## Bulk modulus and Young's modulus of crystals that contain silicon

Calculated values of the bulk modulus and Young's modulus for 17 crystals that contain silicon are summarized below. The calculations used r2SCAN as implemented in VASP.

\begin{tabular}{lrr}
\hline
crystal & bulk modulus (GPa) & Young's modulus (GPa) \\
\hline
SiC (P-6m2) & 204 & 404.78 \\
Cd2SiGeP4 (I-4) & 79 & 104.92 \\
CdSiAsP (I2\_12\_12\_1) & 76 & 98.79 \\
Ga4SiGeSe2 (I-4) & 62 & 91.61 \\
NiSi (P4/mmm) & 202 & 81.02 \\
SiSn2N4 (spinel) & 230 & 388.16 \\
SrSi2Ge2 (P-3m1) & 52 & 80.95 \\
TiSiO4 (F-43m) & 122 & 78.73 \\
SiGe (Pmm2) & 84 & 151.03 \\
Ca6AuSiN2 (Fm-3m) & 61 & 96.60 \\
SiGeO4 (F-43m) & 144 & 115.97 \\
Si2GeO6 (Cm) & 236 & 347.61 \\
ZrSi (Cmcm) & 149 & 238.26 \\
TaSi (rock salt) & 170 & 205.89 \\
CrSi2 (P6\_222) & 220 & 418.12 \\
SiSe2 (I-42d) & 25 & 42.23 \\
Sc3AlSi (Pm-3m) & 64 & 109.03 \\
\hline
\end{tabular}

- Crystals with a higher bulk modulus tend to have a higher Young's modulus as well, although the trend is not strict.
- An example that departs from the trend is NiSi. Its bulk modulus of 202 GPa lies above the 84 GPa of SiGe, yet its Young's modulus is lower: 81.02 GPa against 151.03 GPa.
- Among these crystals, Si2GeO6 has the highest bulk modulus, 236 GPa, and SiSe2 the lowest, 25 GPa.
- For SiC and NiSi, the bulk modulus is nearly the same, 204 GPa and 202 GPa, whereas the Young's modulus differs clearly, 404.78 GPa compared with 81.02 GPa.